**Computed band gaps, crystals with the rutile structure**

The table below gives calculated band gaps for 14 crystals with the rutile structure, obtained with PBEsol as implemented in CP2K 2026.2. Structures were taken as relaxed with r2SCAN prior to the calculations reported here. Mean atomic masses are included for reference and are derived from the formulae, not from the calculations.

| crystal | band gap (eV) | mean atomic mass (u) |
|---|---|---|
| CaF2 | 6.7 | 26 |
| SiO2 | 5.4 | 20 |
| HfO2 | 3.9 | 70 |
| ZnF2 | 3.2 | 34 |
| MnF2 | 2.1 | 31 |
| NiF2 | 1.2 | 32 |
| SnO2 | 0.9 | 50 |
| FeF2 | 0.4 | 31 |
| NbO2 | 0.0 | 42 |
| PtF2 | 0.0 | 78 |
| Ti2N | 0.0 | 37 |
| TaO2 | 0.0 | 71 |
| IrO2 | 0.0 | 75 |
| RuO2 | 0.0 | 44 |

Crystals with a larger band gap generally have a lower mean atomic mass, although the pattern is not without exceptions. The trend does not hold for HfO2 and FeF2. Although HfO2 has the larger band gap of the two (3.9 eV versus 0.4 eV), its mean atomic mass of 70 u is higher than that of FeF2 (31 u).